## A comparison of work function, density of states near the Fermi level and maximum atomic spin moment across films with (001) faces

For this report I calculated the work function, density of states near the Fermi level and maximum atomic spin moment of 6 films with (001) faces, using r2SCAN in the unnamed code, and the results are gathered in the table below. The crystal structures had already been relaxed with PBEsol before these calculations were done.

| crystal | crystal structure | film | work function (eV) | DOS within 0.2 eV of the Fermi level (states/eV per atom) | max. spin moment of an atom (μB) |
|---|---|---|---|---|---|
| AlGaCo(001) | – | 8 Å, Ga at the surface | 4.261 | 0.29 | 1.2 |
| NiPt3(001) | C2/c | 4.4 Å | 5.474 | 0.90 | 1.2 |
| Co(001) | fcc | 3.5 Å | 4.487 | 0.67 | 1.9 |
| Co2Cu(001) | P2/m | 18.2 Å | 4.936 | 0.66 | 2.0 |
| CoNiRh2(001) | – | 8 Å, Ni at the surface | 4.676 | 1.10 | 2.2 |
| CoRh(001) | C2/m | 3.9 Å | 4.702 | 0.96 | 2.2 |

The data suggest that the density of states near the Fermi level tends to increase with the maximum atomic spin moment, even if not every crystal follows this. One exception concerns Co2Cu(001) and NiPt3(001). The maximum atomic spin moment is larger for Co2Cu(001) (2.0 μB) than for NiPt3(001) (1.2 μB), while the density of states near the Fermi level of Co2Cu(001), at 0.66 states/eV per atom, is lower than that of NiPt3(001), at 0.90 states/eV per atom.